Crystals that contain arsenic: volume per atom, longitudinal speed of sound, Debye temperature and Poisson's ratio

This table holds 19 crystals that contain arsenic. For each one it gives the volume per atom, longitudinal speed of sound, Debye temperature and Poisson's ratio, as calculated with SevenNet-0+D3(BJ) in SevenNet.

\begin{tabular}{lrrrrr}
\hline
crystal & structure & volume per atom (Å³) & longitudinal speed of sound (km/s) & elastic Debye temperature (K) & Poisson's ratio \\
\hline
In2BiAs & P-4m2 & 33.24 & 2.9 & 124 & 0.3995 \\
GaIn4Sb3As2 & Cm & 30.92 & 3.4 & 166 & 0.3641 \\
Sb2As2Te5Se & R3m & 28.34 & 3.0 & 135 & 0.4039 \\
Al5Sb4As & Imm2 & 27.67 & 4.5 & 239 & 0.3490 \\
AlGa3Sb2As2 & P3m1 & 25.52 & 4.0 & 219 & 0.3448 \\
MgCdGe2As4 & I-4 & 24.89 & 3.9 & 191 & 0.3922 \\
Al3SbAs2 & P3m1 & 24.74 & 4.8 & 273 & 0.3404 \\
Al2Ga2SbAs3 & R3m & 24.28 & 4.4 & 255 & 0.3327 \\
Ca4SbAsO & I4mm & 23.54 & 4.7 & 289 & 0.3057 \\
Ga5As4P & R3m & 22.30 & 4.5 & 274 & 0.3231 \\
ZnAlGaSiAs4 & I-4 & 22.26 & 4.7 & 273 & 0.3392 \\
ZnGa2SiAs4 & I-42m & 22.25 & 4.3 & 251 & 0.3453 \\
ZnAl2SiAs4 & I-42m & 22.25 & 5.0 & 298 & 0.3327 \\
Al3As2P & I-4m2 & 21.87 & 6.2 & 376 & 0.3234 \\
Al2AsP & P-4m2 & 21.47 & 6.5 & 389 & 0.3354 \\
Bi3AsO7 & P-1 & 14.13 & 4.1 & 295 & 0.3137 \\
Ga3AsP2O12 & C2 & 13.27 & 4.4 & 361 & 0.2262 \\
Sc2AsPO8 & I-4m2 & 11.17 & 7.8 & 610 & 0.3106 \\
Na2AsPH8O10 & Pm & 9.94 & 4.8 & 396 & 0.3068 \\
\hline
\end{tabular}

The table shows a trend. When the Debye temperature is higher, the Poisson's ratio is mostly lower. Compare Al2AsP and Ca4SbAsO: Debye temperature 389 K and 289 K, Poisson's ratio 0.3354 and 0.3057. Here the crystal with the higher Debye temperature has the higher Poisson's ratio, against the trend. Sc2AsPO8 and Ga3AsP2O12 also break the trend. The Debye temperature of Sc2AsPO8 is higher, at 610 K against 361 K. But the Poisson's ratio of Sc2AsPO8 is higher, at 0.3106 against 0.2262. Of the crystals here, 5 contain oxygen. For them the mean Poisson's ratio is 0.2926, against 0.3518 for the others. Of all crystals here, Sb2As2Te5Se has the highest Poisson's ratio. Its value is 0.4039. The lowest Poisson's ratio belongs to Ga3AsP2O12, with 0.2262.